## Crystals of space group R-3m that contain silicon: volume per atom and density

For 19 crystals of space group R-3m that contain silicon, I computed the volume per atom and density with SevenNet at the SevenNet-l3i5 level, and the results are collected in the following table. Unlike the other columns, the mean atomic mass was not calculated but derived from the formula of each crystal.

```
crystal,volume per atom (Å³),density (g/cm³),mean atomic mass (u)
CaSi2,22.044,2.4,32.08
TiSiO4,20.617,1.9,23.32
SiGeO4,19.157,2.4,27.45
TiNiSi4,15.027,4.0,36.48
FePdSi4,14.230,5.3,45.77
CoIrSi4,14.078,7.1,60.58
CoNiSi2Ge2,13.888,6.4,53.18
VCoSi4,13.812,4.5,37.04
BaSiF6,13.771,4.2,34.93
CoNi4Si10,13.220,4.8,38.30
CoNiSi4,12.982,4.9,38.33
Mn2Ni4HgSi,12.722,9.4,71.67
Fe6SiSn,12.454,8.0,60.23
Mn2ZnNi4Si,11.701,7.8,54.76
Si5PbN8,9.677,5.6,32.83
ZrSiO4,9.553,5.3,30.55
ZrSi3N4,9.086,5.3,28.94
ZnSiN2,8.876,5.7,30.37
MgSiN2,8.635,3.9,20.10
```

The density is highest for Mn2Ni4HgSi and lowest for TiSiO4, with values of 9.4 g/cm³ and 1.9 g/cm³. Crystals with a higher mean atomic mass mostly have a higher density as well.

The tendency does not hold for TiNiSi4 and ZrSi3N4. The mean atomic mass is 36.48 u for TiNiSi4 and 28.94 u for ZrSi3N4, so it is higher for TiNiSi4, whereas the density of TiNiSi4 (4.0 g/cm³) is lower than that of ZrSi3N4 (5.3 g/cm³). TiNiSi4 has heavier atoms than ZrSi3N4 but is still less dense, since each atom takes up more room (15.027 Å³ against 9.086 Å³). Of the crystals in the table, 3 contain oxygen. Their mean density is 3.2 g/cm³, compared with 5.6 g/cm³ for the remaining ones.